The table below lists the calculated longitudinal speed of sound and elastic constant C11 of 13 crystals that contain cadmium. All values were obtained with PET-MAD-S 1.6+D3(BJ) in UPET.

```
crystal	longitudinal speed of sound (km/s)	C11 (GPa)
AlCd2AgTe4 (I-42m)	3.331	54.8
CdAg2SiTe4 (I-42m)	3.372	57.3
Mg2ZnCdTe4 (P-4m2)	3.565	65.6
AlCd2AgSe4 (I-42m)	3.752	68.5
Cd2TeS (P3m1)	3.548	69.7
CdHgSeS (P3m1)	3.350	74.2
MgCdHgS3 (P3m1)	4.011	80.2
GaCd2AgS4 (I-42m)	4.262	81.0
Cd3Hg2SeS4 (I-4m2)	3.542	81.4
Cd2SeS (P-4m2)	3.801	82.0
GaCd2CuS4 (I-42m)	4.604	84.4
Zn2Cd4TeS5 (P3m1)	4.153	88.7
Be3CdSeS3 (P3m1)	5.972	131.8
```

- Of all the entries, Be3CdSeS3 shows the highest elastic constant C11 and AlCd2AgTe4 the lowest: 131.8 GPa against 54.8 GPa.
- There is a general tendency for the elastic constant C11 to be higher where the longitudinal speed of sound is higher.
- The trend fails for Mg2ZnCdTe4 against CdHgSeS: Mg2ZnCdTe4 leads in longitudinal speed of sound (3.565 km/s against 3.350 km/s), but its elastic constant C11 is lower (65.6 GPa against 74.2 GPa).
- A mean elastic constant C11 of 85.9 GPa is found for the 9 entries that contain sulfur, compared with 61.5 GPa for the rest.

Whether all of these crystals can be prepared is not something these calculations can settle, and several of them have so far existed only in theory.